Collected here are the mean nearest-neighbour distance, net spin moment per atom and formation energy of 6 crystals of three elements, as obtained from r2SCAN calculations in VASP.

| crystal | structure | mean nearest-neighbour distance (Å) | net moment per atom (μB) | formation energy (eV/atom) |
|---|---|---|---|---|
| In2Co3Bi2 | C2/m | 2.543 | 0.518 | 0.19 |
| VWO4 | Pnc2 | 1.947 | 0.480 | -2.40 |
| LaNiPd4 | Cmmm | 2.665 | 0.185 | -0.55 |
| Li6VCl8 | Fm-3m | 2.519 | 0.200 | -2.01 |
| LiFeSb | P4/nmm | 2.712 | 0.925 | -0.27 |
| V3MoSe8 | C2/m | 2.507 | 0.424 | -0.71 |

Where the formation energy is higher, the mean nearest-neighbour distance is mostly larger too. An exception to the tendency is found in In2Co3Bi2 and LaNiPd4, where the formation energy is higher for In2Co3Bi2 (0.19 eV/atom versus -0.55 eV/atom) while the mean nearest-neighbour distance of In2Co3Bi2 is smaller (2.543 Å versus 2.665 Å). In2Co3Bi2 has the highest formation energy in the table, 0.19 eV/atom, and VWO4 the lowest formation energy, -2.40 eV/atom.